Table of volume per atom and density for crystals of space group P6/mmm that contain tungsten

For 8 crystals of space group P6/mmm that contain tungsten, the volume per atom and density were calculated with PBE using the unnamed code, and the results are collected below. The mean atomic mass needs no calculation, since the formula alone fixes it.

| crystal | mean atomic mass (u) | volume per atom (Å³) | density (g/cm³) |
|---|---|---|---|
| WC2 | 69.3 | 8.98 | 12.8 |
| Cr2W | 95.9 | 13.57 | 11.7 |
| CuW2 | 143.7 | 15.47 | 15.4 |
| W3C2 | 115.1 | 17.31 | 11.0 |
| ScW | 114.4 | 19.21 | 9.9 |
| Sc2W | 91.3 | 20.11 | 7.5 |
| InW4 | 170.0 | 24.59 | 11.5 |
| YbNb2W3 | 151.7 | 28.22 | 8.9 |

A larger volume per atom tends to come with a lower density in this table. InW4 does not fit this tendency. Its volume per atom is larger than that of ScW (24.59 Å³ against 19.21 Å³), yet its density is higher (11.5 g/cm³ against 9.9 g/cm³). Why is InW4 denser than ScW when its atoms have more room? Its average atomic mass is higher, 170.0 u against 114.4 u. Density equals mean atomic mass divided by volume per atom, so the heavier atoms are enough to give InW4 the higher value. Looking at the volume per atom, WC2 is at the low end of the table with 8.98 Å³ and YbNb2W3 at the high end with 28.22 Å³.